The table lists the maximum gap near the Fermi level and maximum shift of a host atom of 9 point defects in crystals that contain tellurium, all calculated with rVV10 in the unnamed code.

| crystal | crystal structure | defect | max. gap near the Fermi level (eV) | max. shift of a host atom (Å) |
|---|---|---|---|---|
| W4Te7Se | Cm | Se-on-Te antisite (site 3 of 7), cell of 24 atoms | 0.70 | 0.060 |
| WTeSe | Cm | Cu interstitial, cell of 25 atoms | 0.23 | 0.275 |
| GeSb2Te2S2 | R3m | Sb-on-S antisite (6-fold site), cell of 28 atoms | 0.35 | 0.286 |
| PbAs2Te2Se2 | R-3m | As vacancy, cell of 27 atoms | 0.47 | 0.308 |
| Ge2Sb2Te5 | P-3m1 | Ge interstitial, cell of 37 atoms | 0.37 | 0.310 |
| Sb6Te4Se4S | Cm | Se vacancy (3-fold site), cell of 29 atoms | 0.26 | 0.472 |
| ScGe2SbTe5 | P3m1 | Te vacancy (next to 3 Ge), cell of 35 atoms | 0.35 | 0.548 |
| WMoTeSe3 | Cm | O interstitial, cell of 25 atoms | 0.30 | 1.229 |
| ThTe2I2 | C2/m | Th vacancy, cell of 29 atoms | 0.61 | 1.719 |

The Se-on-Te antisite in W4Te7Se has the largest maximum gap near the Fermi level in the table, 0.70 eV, and the Cu interstitial in WTeSe the smallest, 0.23 eV. The maximum shift of a host atom varies from crystal to crystal without any evident link to the maximum gap near the Fermi level.